Computed minimum direct gaps of crystals that contain aluminium

For 16 crystals that contain aluminium, minimum direct gaps were calculated with r2SCAN in VASP. The table sums up what came out. All structures used here come from an earlier relaxation with rev-vdW-DF2. Unlike the other columns, mean atomic mass follows from the chemical formula alone.

| crystal | structure | minimum direct gap (eV) | mean atomic mass (u) |
|---|---|---|---|
| AlBN2 | Pmm2 | 3.31 | 16 |
| AlB2N3 | P6_3/mmc | 2.88 | 15 |
| AlB3As4 | Pmm2 | 1.24 | 45 |
| AlB4PN4 | Cm | 1.56 | 16 |
| AlB2N3 | C2/m | 3.42 | 15 |
| AlB2N3 | Amm2 | 3.53 | 15 |
| AlGaBN3 | Cm | 2.71 | 25 |
| AlBN2 | Pmmn | 4.24 | 16 |
| AlB3P4 | Pmm2 | 1.18 | 23 |
| AlB3P2N2 | Pmm2 | 1.57 | 19 |
| AlB5P2N4 | P3m1 | 1.18 | 17 |
| AlB3N4 | P-6m2 | 2.96 | 14 |
| Al3B5P8 | Pmm2 | 1.26 | 24 |
| AlBN2 | P-62m | 3.20 | 16 |
| Al2GaBN4 | Pmm2 | 2.63 | 24 |
| Al3B5As8 | Pmm2 | 1.17 | 46 |

For minimum direct gap, the range runs from 1.17 eV for Al3B5As8 up to 4.24 eV for AlBN2 (Pmmn). In most cases a higher mean atomic mass goes along with a smaller minimum direct gap.

Compare AlGaBN3 with AlB5P2N4: AlGaBN3 has the higher mean atomic mass, 25 u against 17 u, and still its minimum direct gap is larger, 2.71 eV against 1.18 eV. Taking the 12 crystals that contain nitrogen as one group, their mean minimum direct gap is 2.77 eV, while the rest of the table averages 1.21 eV.